# Selenium-doped crystals compared by distance to the site's neighbours and substitution energy

Using HSE06 in the unnamed code, distance to the site's neighbours and substitution energy were calculated for 13 selenium-doped crystals, and the table gives the results.

| crystal | crystal structure | defect | mean distance to neighbours (Å) | substitution energy (eV) |
|---|---|---|---|---|
| ZrTe | WC type | Se-doped, cell of 36 atoms | 2.8247 | -0.7 |
| AuSnSb | P2_13 | Se-doped, cell of 24 atoms | 2.7357 | -0.2 |
| MgCd2Hg2Te5 | I-4m2 | Se-doped, cell of 30 atoms | 2.7105 | 0.0 |
| Zr2S | CdI2 type | Se-doped, cell of 27 atoms | 2.6439 | 1.0 |
| SrBi2O6 | P-31m | Se-doped, cell of 27 atoms | 2.6099 | 2.2 |
| La3SnO3 | C2/m | Se-doped, cell of 28 atoms | 2.8980 | 2.9 |
| CaV2O6 | C2/m | Se-doped, cell of 54 atoms | 2.1732 | 3.3 |
| Ta2O5 | Cmmm | Se-doped, cell of 42 atoms | 2.5661 | 4.8 |
| LiNbO2 | P6_3/mmc | Se-doped, cell of 32 atoms | 2.4338 | 5.0 |
| ZnO | wurtzite | Se-doped, cell of 36 atoms | 2.2376 | 5.1 |
| TiAl2O5 | Cmcm | Se-doped, cell of 48 atoms | 2.3531 | 5.7 |
| YGaO3 | Pnma | Se-doped, cell of 40 atoms | 2.4778 | 6.0 |
| MgSiO3 | Pnma | Se-doped, cell of 40 atoms | 2.2770 | 8.6 |

The distance to the site's neighbours is largest for Se-doped La3SnO3 (2.8980 Å) and smallest for Se-doped CaV2O6 (2.1732 Å). On the whole, the crystals with a higher substitution energy are those with a smaller distance to the site's neighbours, with some exceptions. Se-doped YGaO3 runs against this: its substitution energy is higher than that of Se-doped CaV2O6 (6.0 eV against 3.3 eV), yet its distance to the site's neighbours, 2.4778 Å, is larger than the 2.1732 Å of Se-doped CaV2O6. For the 9 crystals that contain oxygen, the mean distance to the site's neighbours comes to 2.4474 Å. The other crystals give a mean of 2.7287 Å.

Here every defect is neutral, and atoms are taken from or added to the pure elements.